## Computed degree of spin polarisation near the Fermi level and density of states near the Fermi level for crystals that contain magnesium

For 8 crystals that contain magnesium, degree of spin polarisation near the Fermi level and density of states near the Fermi level were calculated with PBE, using SIESTA 5.4.2. The results are tabulated below.

```
crystal,degree of spin polarisation (%),DOS within 0.2 eV of the Fermi level (states/eV per atom)
MgFeF4 (Cmmm),100.0,0.6
MgMnGe (P4/nmm),31.1,0.6
MgCoO2 (R-3m),100.0,0.7
Ba2MgIrO6 (Fm-3m),21.7,0.4
MgCrF4 (Cmmm),100.0,0.5
MgTi (P4/mmm),6.3,1.0
MgCo4Ge (P-6m2),63.3,1.7
SrMgVO4 (I4mm),84.8,0.3
```

Degree of spin polarisation near the Fermi level and density of states near the Fermi level show no clear relation in this table. Density of states near the Fermi level ranges from 0.3 states/eV per atom for SrMgVO4 to 1.7 states/eV per atom for MgCo4Ge.